Properties of crystals of 5 elements: formation energy and net spin moment per atom

The table below lists the formation energy and net spin moment per atom of 11 crystals of 5 elements, calculated with PBE in the unnamed code.

```
crystal                 formation energy (eV/atom)  net moment per atom (μB)
Zr2Hf2NbVN6 (P3m1)                          -1.432                      0.03
Zr2CoNi2RuSi4 (C222)                        -0.795                      0.06
HfTiTaNbO8 (P-1)                            -2.872                      0.15
BaSrHfRuO6 (F-43m)                          -2.542                      0.20
GaFeSbAsO6 (R3)                             -1.288                      0.50
AlGaCo2Ag2O6 (Pmm2)                         -1.084                      0.51
In4Co5NiAgPd (Pmm2)                          0.178                      0.54
FeCoNi2Pd2Pt2 (Pmmm)                        -0.075                      1.04
MnCo2Ni2CuPt2 (P4/mmm)                      -0.032                      1.04
MnCo2Ni2Pt2Ru (P4/mmm)                      -0.028                      1.12
MnFeCo2Ni2Pt2 (P4/mmm)                      -0.113                      1.38
```

Of the crystals listed, MnFeCo2Ni2Pt2 has the largest net spin moment per atom, at 1.38 μB, and Zr2Hf2NbVN6 has the smallest, at 0.03 μB. There is a general tendency for the formation energy to be higher when the net spin moment per atom is larger. Against this tendency, the formation energy of MnFeCo2Ni2Pt2 is lower than that of In4Co5NiAgPd, -0.113 eV/atom as opposed to 0.178 eV/atom, even though MnFeCo2Ni2Pt2 has the larger net spin moment per atom of the two (1.38 μB as opposed to 0.54 μB). For the 4 crystals that contain platinum, the mean net spin moment per atom comes to 1.15 μB, whereas the other crystals average 0.28 μB.